The table lists the maximum shift of a host atom, outward shift of the neighbours, density of states near the Fermi level and defect formation energy of 6 point defects in crystals that contain iron, which we calculate with PBEsol in VASP 6.6.1.

\begin{tabular}{lrrrrrr}
\hline
crystal & crystal structure & defect & max. shift of a host atom (Å) & mean outward shift of neighbours (Å) & DOS within 0.4 eV of the Fermi level (states/eV per atom) & defect formation energy (eV) \\
\hline
FeCo6Pt & P4/mmm & Pt vacancy, cell of 31 atoms & 0.12 & -0.08 & 1.21 & 2.37 \\
FeRu2Sn & Heusler & Fe-on-Ru antisite, cell of 32 atoms & 0.06 & -0.04 & 0.75 & 0.08 \\
FeCo & CsCl type & Fe vacancy, cell of 31 atoms & 0.02 & -0.02 & 0.65 & 1.70 \\
Hf6Ga2Fe & P-62m & Ga-on-Hf antisite (13-fold site), cell of 27 atoms & 0.06 & 0.00 & 0.91 & 0.48 \\
CaTaFe4 & F-43m & Fe-on-Ta antisite, cell of 24 atoms & 0.11 & 0.00 & 0.86 & 0.98 \\
TaFe2 & cubic Laves & Ta-on-Fe antisite, cell of 24 atoms & 0.08 & 0.06 & 1.28 & 1.71 \\
\hline
\end{tabular}

- The table shows a tendency for the maximum shift of a host atom to increase with the density of states near the Fermi level.
- A comparison of the Ga-on-Hf antisite in Hf6Ga2Fe and the Fe-on-Ta antisite in CaTaFe4 runs against this tendency. The Ga-on-Hf antisite in Hf6Ga2Fe has the higher density of states near the Fermi level of the two (0.91 states/eV per atom against 0.86 states/eV per atom), while its maximum shift of a host atom (0.06 Å) is smaller than that of the Fe-on-Ta antisite in CaTaFe4 (0.11 Å).
- The Ta-on-Fe antisite in TaFe2 gives the highest density of states near the Fermi level, 1.28 states/eV per atom. At the other end, the Fe vacancy in FeCo gives 0.65 states/eV per atom.

The defects are neutral, and their energies refer to atoms exchanged with the pure elements.